### Work function and density of states near the Fermi level in a set of films that contain carbon

Below are the work function and density of states near the Fermi level of 7 films that contain carbon. They were calculated with BLYP. The program was SIESTA. All structures had already been relaxed with PBE. This is a different method from the one used for the values.

| crystal | crystal structure | film | work function (eV) | DOS within 0.2 eV of the Fermi level (states/eV per atom) |
|---|---|---|---|---|
| Nb2CS(010) | Imm2 | 6.4 Å | 4.478 | 0.408 |
| Mo5P4C(10-10) | – | 14 Å, C at the surface | 3.740 | 0.584 |
| NbWCN(11-20) | P3m1 | 8.8 Å | 3.677 | 0.523 |
| TaVC2(11-20) | R-3m | 7.7 Å | 3.520 | 0.638 |
| NbVC2(10-10) | R-3m | 3.5 Å | 3.473 | 0.586 |
| Mo2C(010) | Pbcn | 12.1 Å | 3.473 | 0.649 |
| HfTaC2(110) | P4/mmm | 9.1 Å | 2.922 | 0.226 |

Sorting these crystals by work function gives no clear pattern in the density of states near the Fermi level. The highest density of states near the Fermi level belongs to Mo2C(010). The lowest density of states near the Fermi level belongs to HfTaC2(110).